### Computed mean nearest-neighbour distance, Debye temperature and elastic constant C11 of selected crystals of three elements

This section collects mean nearest-neighbour distance, Debye temperature and elastic constant C11 for 16 crystals of three elements. All values are my own SevenNet-l3i5 results from SevenNet.

| crystal | mean nearest-neighbour distance (Å) | elastic Debye temperature (K) | C11 (GPa) |
|---|---|---|---|
| LuGaO3 (P6_3cm) | 1.9975 | 453 | 239 |
| TiNb2N3 (P-3m1) | 2.1782 | 531 | 370 |
| Ce2TiO6 (P-3m1) | 2.1819 | 476 | 262 |
| AlBAs2 (R3m) | 2.2229 | 354 | 107 |
| Hf3CrN4 (Pm-3m) | 2.2348 | 420 | 435 |
| BaTaO3 (cubic perovskite) | 2.2363 | 414 | 338 |
| In2CO (P-6m2) | 2.2557 | 337 | 165 |
| GeSnN2 (R-3m) | 2.2929 | 409 | 318 |
| Co4NiGe10 (I4/mmm) | 2.4254 | 229 | 148 |
| Al4NiRu (R-3m) | 2.4526 | 268 | 116 |
| NiRuGe4 (R-3m) | 2.4726 | 132 | 144 |
| NiRuSi2 (P4/mmm) | 2.4858 | 387 | 306 |
| TiTaCo6 (P-6m2) | 2.5015 | 347 | 293 |
| MnPtGe (P6_3/mmc) | 2.6077 | 148 | 173 |
| AlCuRu2 (I-4m2) | 2.6701 | 274 | 228 |
| SrLiAl (P6_3/mmc) | 3.1239 | 251 | 49 |

The elastic constant C11 is highest for Hf3CrN4 and lowest for SrLiAl. Crystals with a higher elastic constant C11 mostly have a higher Debye temperature as well.

MnPtGe goes against this. Its elastic constant C11 is higher than that of AlBAs2 (173 GPa against 107 GPa), yet its Debye temperature is lower (148 K against 354 K). BaTaO3 and Ce2TiO6 likewise go against the tendency. Although BaTaO3 has the higher elastic constant C11 of the two, at 338 GPa versus 262 GPa for Ce2TiO6, its Debye temperature of 414 K is lower than that of Ce2TiO6, which is 476 K. Averaged over the 3 crystals that contain nitrogen, the elastic constant C11 is 374 GPa. For the rest it is 198 GPa.